# Computed band gaps of crystals with the zinc-blende structure

For 10 crystals with the zinc-blende structure, I calculated the band gaps with LDA in Quantum ESPRESSO, and the results are in the table below. All structures had been relaxed beforehand with r2SCAN. As for the mean atomic mass, that is taken from the formula rather than calculated.

```
crystal  mean atomic mass (u)  band gap (eV)
CdSe                     95.7            0.3
SiSn                     73.4            0.4
PdTe                    117.0            0.0
HgSe                    139.8            0.0
SiGe                     50.4            0.5
SiC                      20.0            1.3
TaGe                    126.8            0.0
ZnTe                     96.5            1.0
CuSe                     71.3            0.0
AlN                      20.5            3.2
```

Crystals with a higher mean atomic mass mostly have a smaller band gap, though not in every case. ZnTe doesn't follow this. Its mean atomic mass is higher than that of CuSe (96.5 u against 71.3 u), yet its band gap, 1.0 eV, is larger than the 0.0 eV of CuSe.